## Crystals of two elements: density, mean nearest-neighbour distance and Young's modulus

We report calculated density, mean nearest-neighbour distance and Young's modulus for 12 crystals of two elements. Calculations used PBEsol in VASP 6.6.1.

| crystal | structure | density (g/cm³) | mean nearest-neighbour distance (Å) | Young's modulus (GPa) |
|---|---|---|---|---|
| KAg | P4/mmm | 3.8 | 3.45 | 17.09 |
| MgCd | R-3m | 5.3 | 3.02 | 43.23 |
| GaTe | rock salt | 6.7 | 2.90 | 60.64 |
| TlI | rock salt | 6.7 | 3.44 | 19.42 |
| ZrIn3 | Cu3Au type | 8.3 | 3.14 | 61.04 |
| WP2 | P-6m2 | 8.4 | 2.25 | 215.30 |
| Cu3Rh | Cu3Au type | 10.2 | 2.57 | 137.64 |
| GaRu | CsCl type | 10.6 | 2.59 | 268.63 |
| TaSi | Cmmm | 11.3 | 2.58 | 238.48 |
| TaAg | Cmmm | 14.1 | 2.72 | 113.70 |
| VPt2 | Immm | 17.2 | 2.67 | 345.14 |
| Pt2W | Immm | 21.2 | 2.72 | 408.51 |

The Young's modulus ranges from 17.09 GPa for KAg to 408.51 GPa for Pt2W. A higher density is mostly accompanied by a higher Young's modulus. For TaAg and WP2 the trend does not hold: TaAg has the higher density (14.1 g/cm³, 8.4 g/cm³ for WP2), and its Young's modulus of 113.70 GPa is lower than the 215.30 GPa of WP2.